## Outward shift of the neighbours, defect formation energy and maximum shift of a host atom across rhodium vacancies

For 6 rhodium vacancies, the table gives the outward shift of the neighbours, defect formation energy and maximum shift of a host atom as calculated with PBEsol in Quantum ESPRESSO 7.5.

| crystal | crystal structure | defect | mean outward shift of neighbours (Å) | defect formation energy (eV) | max. shift of a host atom (Å) |
|---|---|---|---|---|---|
| LiAl2Rh | I4/mmm | Rh vacancy, +2% biaxial strain in the (001) plane, cell of 31 atoms | 0.05 | 3.16 | 0.061 |
| LaRh3B2 | P6/mmm | Rh vacancy, cell of 35 atoms | 0.02 | 2.99 | 0.083 |
| LiHf2InRh4 | R-3m | Rh vacancy (next to 4 Hf, 1 In, 3 Li and 6 Rh), cell of 31 atoms | -0.01 | 2.56 | 0.125 |
| PtRhO4 | Cmmm | Rh vacancy, cell of 23 atoms | 0.02 | 4.35 | 0.066 |
| YRh2 | cubic Laves | Rh vacancy, cell of 23 atoms | -0.01 | 2.48 | 0.026 |
| Al2CuRh | Pmm2 | Rh vacancy (site 3 of 3), cell of 23 atoms | -0.10 | 2.02 | 0.116 |

Crystals with a higher defect formation energy mostly have a larger outward shift of the neighbours as well. Not all crystals follow this. The Rh vacancy in PtRhO4 has a higher defect formation energy than the Rh vacancy in LiAl2Rh (4.35 eV against 3.16 eV) but a smaller outward shift of the neighbours (0.02 Å against 0.05 Å). The defects are neutral, and their energies are for atoms exchanged with the pure elements.